VASP calculations with PBEsol supplied the elastic constant C33 and refractive index of the 9 crystals of space group R-3 tabulated below.

```
crystal,C33 (GPa),long-wavelength refractive index
LiBrF6,60.41,1.50
CsBrF6,28.83,1.56
LiBiF6,48.48,1.57
LiAlC2O6,120.58,1.70
Mg3SeO6,231.82,1.87
Al6TeO12,339.44,1.92
AlGaIn2O6,211.23,2.14
La2CdSiO6,263.75,2.21
Li2TaNbO6,285.21,2.43
```

A higher refractive index goes, on the whole, with a higher elastic constant C33. Compared with Al6TeO12, La2CdSiO6 has a higher refractive index, 2.21 against 1.92. Even so, its elastic constant C33 of 263.75 GPa is lower than that of Al6TeO12, 339.44 GPa.